For 19 crystals of space group P-3m1, the elastic constant C12, Debye temperature and elastic constant C44 were computed with MACE-MPA-0. The program used was MACE. The table summarises the results.

<table>
<tr><th>crystal</th><th>C12 (GPa)</th><th>elastic Debye temperature (K)</th><th>C44 (GPa)</th></tr>
<tr><td>PtSn3Te8</td><td>33.05</td><td>112.50</td><td>5.16</td></tr>
<tr><td>Li6NCl3</td><td>21.06</td><td>476.54</td><td>16.79</td></tr>
<tr><td>Na3Bi2PS6</td><td>26.18</td><td>285.60</td><td>26.55</td></tr>
<tr><td>GaInCu2O4</td><td>83.62</td><td>384.36</td><td>27.30</td></tr>
<tr><td>Y3C2I</td><td>61.22</td><td>332.94</td><td>27.69</td></tr>
<tr><td>SrCaO2</td><td>76.02</td><td>446.70</td><td>28.77</td></tr>
<tr><td>Pb3SeS2</td><td>27.55</td><td>193.83</td><td>34.50</td></tr>
<tr><td>Al3NiCu2</td><td>109.61</td><td>387.50</td><td>38.48</td></tr>
<tr><td>Ca2ZnO3</td><td>102.91</td><td>440.96</td><td>51.17</td></tr>
<tr><td>Mg2GeO4</td><td>72.63</td><td>566.86</td><td>57.27</td></tr>
<tr><td>NiRuBi2</td><td>81.15</td><td>213.92</td><td>57.87</td></tr>
<tr><td>NiCu3Ir2</td><td>168.14</td><td>349.25</td><td>68.16</td></tr>
<tr><td>Li2HfN2</td><td>60.34</td><td>633.43</td><td>115.55</td></tr>
<tr><td>NbVN2</td><td>232.60</td><td>689.38</td><td>126.12</td></tr>
<tr><td>TaNb2CN2</td><td>271.84</td><td>439.99</td><td>133.19</td></tr>
<tr><td>Ti2NbN3</td><td>164.60</td><td>730.08</td><td>197.09</td></tr>
<tr><td>Hf2TaC2N</td><td>186.82</td><td>549.42</td><td>200.54</td></tr>
<tr><td>VMnP2</td><td>93.86</td><td>602.20</td><td>203.51</td></tr>
<tr><td>Ta3Nb3B4C2</td><td>174.04</td><td>618.08</td><td>228.15</td></tr>
</table>

Among these crystals, the Debye temperature is highest for Ti2NbN3 and lowest for PtSn3Te8, with values of 730.08 K and 112.50 K respectively. The table suggests a connection between Debye temperature and elastic constant C44. Crystals with a higher Debye temperature usually show a higher elastic constant C44 as well. The trend does not hold for Li6NCl3 and NiRuBi2. Although the Debye temperature of Li6NCl3 is higher (476.54 K compared with 213.92 K), its elastic constant C44 of 16.79 GPa is lower than the 57.87 GPa of NiRuBi2. SrCaO2 and NiCu3Ir2 likewise do not follow the pattern. Of the two, SrCaO2 has the higher Debye temperature (446.70 K, compared with 349.25 K for NiCu3Ir2). Its elastic constant C44, however, is lower, with 28.77 GPa for SrCaO2 and 68.16 GPa for NiCu3Ir2. The crystals SrCaO2 and TaNb2CN2 agree closely in Debye temperature (446.70 K against 439.99 K) but differ markedly in elastic constant C44 (28.77 GPa against 133.19 GPa). If we separate the 4 crystals that contain niobium from the rest, we find an average Debye temperature of 619.38 K for this group and 398.40 K for the remaining crystals.